Below are the volume per atom, minimum direct gap, effective hole mass and effective electron mass of 11 crystals of space group Amm2 that contain nitrogen. Each value comes from an r2SCAN calculation carried out in VASP.

```
crystal     volume per atom (Å³)  minimum direct gap (eV)  hole mass (mₑ)  electron mass (mₑ)
Ga3AlN4                    11.19                      2.7            0.46                 0.2
Sc2Al3GaN6                  9.64                      2.2            0.47                 0.4
Sc2Al3InN6                 10.22                      2.2            0.66                 0.5
Sc3Al2GaN6                 11.87                      2.2            0.42                 0.7
Sc2AlIn3N6                 11.67                      2.0            1.55                 0.2
Sc5GaN6                    13.09                      1.9            0.38                 0.5
Sc3Al2InN6                 12.46                      1.8            0.44                 0.4
AlGa2In3N6                 10.99                      1.7            0.54                 0.3
Sc3Al2BN6                  11.23                      1.5            0.41                 0.8
YSc2Al3N6                  10.67                      1.5            0.48                 0.4
Y5GaN6                     16.22                      1.1            0.39                 0.3
```

- The largest volume per atom belongs to Y5GaN6 (16.22 Å³) and the smallest to Sc2Al3GaN6 (9.64 Å³).
- On the whole, the volume per atom is smaller where the effective hole mass is larger, although the rule is not strict.
- Not every pair fits, however. Compared with Sc2Al3GaN6, Sc2AlIn3N6 has the larger effective hole mass, 1.55 mₑ against 0.47 mₑ, and still its volume per atom of 11.67 Å³ is larger than the 9.64 Å³ of Sc2Al3GaN6.

The calculations treat all candidates alike, but they do not show whether each can be made, and some of these crystals are purely hypothetical.